Here we report the bulk modulus and Debye temperature for 7 crystals of space group Cmcm, all calculated with SevenNet-0 using SevenNet 0.13.0.

| crystal | bulk modulus (GPa) | elastic Debye temperature (K) |
|---|---|---|
| MgZr2O5 | 137.00 | 496 |
| ThRbCuS3 | 28.31 | 173 |
| Hf3Pd2Si3 | 158.94 | 264 |
| TiAl2O5 | 178.85 | 738 |
| Al2SnO5 | 158.84 | 589 |
| ThNaCuS3 | 34.73 | 193 |
| Ca4BiSbO | 42.36 | 235 |

As a rule, though not without exceptions, the Debye temperature is higher where the bulk modulus is higher. Hf3Pd2Si3 breaks the pattern relative to MgZr2O5. Its bulk modulus is higher (158.94 GPa against 137.00 GPa), while its Debye temperature is lower (264 K against 496 K).